## Mean nearest-neighbour distance and density of crystals that contain molybdenum

Below are mean nearest-neighbour distance and density of 9 crystals that contain molybdenum. None of the values is measured. They were computed in VASP 6.6.1 with LDA. Mean atomic mass comes from the chemical formula, not from the calculations.

| crystal | structure | mean nearest-neighbour distance (Å) | mean atomic mass (u) | density (g/cm³) |
|---|---|---|---|---|
| MoTeO6 | P4/mmm | 1.8765 | 39.9 | 4.98 |
| TiMoN | I4_1md | 2.0330 | 52.6 | 7.55 |
| MoB | Cmcm | 2.0630 | 53.4 | 8.82 |
| Li5MoAsPN | Pmmm | 2.1419 | 27.8 | 3.73 |
| TaAlMoC | P6_3mc | 2.2718 | 79.0 | 9.78 |
| TaMoSeS3 | P3m1 | 2.4365 | 75.3 | 6.83 |
| ReMoP2Cl2 | P-6m2 | 2.4812 | 69.2 | 7.15 |
| KMo3S3 | P6_3/m | 2.5691 | 60.4 | 5.09 |
| AlOs2Mo | Heusler | 2.6315 | 125.8 | 14.90 |

No crystal here exceeds AlOs2Mo in density, at 14.90 g/cm³. None falls below Li5MoAsPN, at 3.73 g/cm³. The trend is positive. A higher density usually comes with a higher mean atomic mass.

The trend fails for MoB and TaMoSeS3. By density, MoB is ahead: 8.82 g/cm³ against 6.83 g/cm³. By mean atomic mass, the result is lower for MoB: 53.4 u against 75.3 u. The atoms of TaMoSeS3 are heavier on average. Still, TaMoSeS3 is the less dense of the two. Its atoms take up more room: 18.32 Å³ per atom against 10.04 Å³ for MoB. Density is mean atomic mass over volume per atom. The larger volume therefore explains the result.